Crystals of space group R-3m and their calculated elastic constant C33, Young's modulus and maximum zone-centre phonon frequency without LO shift

The following values are calculated, not measured: elastic constant C33, Young's modulus and maximum zone-centre phonon frequency without LO shift for 11 crystals of space group R-3m, obtained with SevenNet-l3i5 in SevenNet. The mean atomic mass follows from the formula alone and was not calculated.

```
crystal	C33 (GPa)	Young's modulus (GPa)	mean atomic mass (u)	max. phonon at Γ, no LO shift (cm⁻¹)
GaInSb2	63.52	36.4	107	101
SiGe5N8	479.61	373.0	36	839
Cs4NbTlBr12	13.46	8.3	99	227
ZrHf	131.77	64.9	135	89
KInSe2	55.11	39.6	78	157
MgGeN2	375.89	225.6	31	653
Co2Cu3	319.46	132.4	62	328
Mg2Al3InO8	342.62	210.4	27	669
Li6SeC	129.90	45.1	17	547
Mn2HgIr4Ge	154.98	89.7	144	315
Rh3Si2Se2	434.40	137.2	75	331
```

The elastic constant C33 ranges from 13.46 GPa for Cs4NbTlBr12 to 479.61 GPa for SiGe5N8. There is a general tendency for the elastic constant C33 to be higher in crystals whose Young's modulus is higher, with some departures. One departure from the trend: KInSe2 has a higher Young's modulus than GaInSb2 (39.6 GPa versus 36.4 GPa), while its elastic constant C33 is lower (55.11 GPa versus 63.52 GPa).

These results say nothing about whether all the crystals can be made, and a number of them are purely hypothetical.